In this section we turn to 14 hafnium vacancies, whose maximum gap near the Fermi level, defect formation energy and maximum atomic spin moment were calculated with PBEsol using Quantum ESPRESSO and are set out in the table below.

| crystal | crystal structure | defect | max. gap near the Fermi level (eV) | defect formation energy (eV) | max. spin moment of an atom (μB) |
|---|---|---|---|---|---|
| HfSiC2 | R3m | Hf vacancy, cell of 27 atoms | 0.4 | 7.31 | 0.395 |
| ZrHf2TiO8 | Pm | Hf vacancy (site 1 of 2), cell of 23 atoms | 1.6 | 15.65 | 0.741 |
| HfTiO4 | C2/m | Hf vacancy, cell of 35 atoms | 1.9 | 17.16 | 0.928 |
| HfNb2O6 | P4_2/mnm | Hf vacancy, cell of 35 atoms | 2.1 | 4.13 | 0.015 |
| HfSnO4 | Cmmm | Hf vacancy, cell of 23 atoms | 2.5 | 17.59 | 0.635 |
| HfSO | P2_13 | Hf vacancy, cell of 23 atoms | 3.0 | 12.08 | 0.016 |
| ZrHfO4 | I4_1md | Hf vacancy, cell of 23 atoms | 3.0 | 16.13 | 0.448 |
| HfGeO4 | I4_1/a | Hf vacancy, cell of 23 atoms | 3.1 | 17.30 | 0.647 |
| ZrHf3O8 | P-42m | Hf vacancy (site 2 of 2), cell of 23 atoms | 3.2 | 16.77 | 0.605 |
| Zr3HfO8 | P-4m2 | Hf vacancy, cell of 47 atoms | 3.4 | 16.86 | 0.589 |
| BaSr2Hf3O9 | P4/mmm | Hf vacancy (site 1 of 2), cell of 29 atoms | 3.4 | 17.22 | 0.504 |
| Ba2SrHf3O9 | Cmmm | Hf vacancy (site 1 of 2), cell of 29 atoms | 3.7 | 17.53 | 0.468 |
| HfO2 | P4_2/mnm | Hf vacancy, cell of 23 atoms | 3.7 | 17.69 | 0.615 |
| Hf2SiGeO8 | I-4 | Hf vacancy (site 1 of 2), cell of 23 atoms | 3.8 | 17.47 | 0.689 |

Among these crystals the maximum gap near the Fermi level is largest for the Hf vacancy in Hf2SiGeO8, at 3.8 eV, and smallest for the Hf vacancy in HfSiC2, at 0.4 eV. The defect formation energy and the maximum gap near the Fermi level tend to go together: where the defect formation energy is higher, the maximum gap near the Fermi level is mostly larger as well. The tendency does not hold everywhere. Compared with the Hf vacancy in Zr3HfO8, the Hf vacancy in HfSnO4 has the higher defect formation energy (17.59 eV against 16.86 eV) but a maximum gap near the Fermi level that is smaller, 2.5 eV against 3.4 eV.

All defects are taken to be neutral, with energies given for the exchange of atoms with the pure elements.